Below are 9 point defects in crystals that contain silicon with their maximum atomic spin moment and maximum gap near the Fermi level. All values come from HSE06 calculations run in the unnamed code. Before these calculations, all structures had been relaxed with PBEsol.

| crystal | crystal structure | defect | max. spin moment of an atom (μB) | max. gap near the Fermi level (eV) |
|---|---|---|---|---|
| Ti2Pt2SiGe | P-4m2 | Pt-on-Ge antisite, −0.75% biaxial strain in the (001) plane, cell of 48 atoms | 0.19 | 0.74 |
| ZrHf2Si3N8 | P1 | N vacancy (site 8 of 8), cell of 27 atoms | 0.10 | 1.29 |
| K2Ag2SiGeO6 | C2 | Ni-doped, cell of 36 atoms | 0.91 | 1.83 |
| Si2Ge3SnN8 | Pm | Al-doped, cell of 28 atoms | 0.29 | 2.60 |
| SiGeO4 | C2 | Bi-doped, cell of 36 atoms | 0.20 | 3.11 |
| MgZnSi2O6 | R3 | Sb-doped, cell of 40 atoms | 0.16 | 3.47 |
| Ca3SiO5 | R3m | N-doped, cell of 27 atoms | 0.55 | 4.22 |
| Mg2SiO4 | P-3m1 | 12.5% Na | 0.15 | 5.83 |
| HfSiO4 | I4_1/amd | K-doped, cell of 48 atoms | 0.25 | 6.20 |

In this set, the maximum gap near the Fermi level does not follow the maximum atomic spin moment in any clear way. The largest maximum atomic spin moment in the table belongs to Ni-doped K2Ag2SiGeO6 (0.91 μB), the smallest to the N vacancy in ZrHf2Si3N8 (0.10 μB).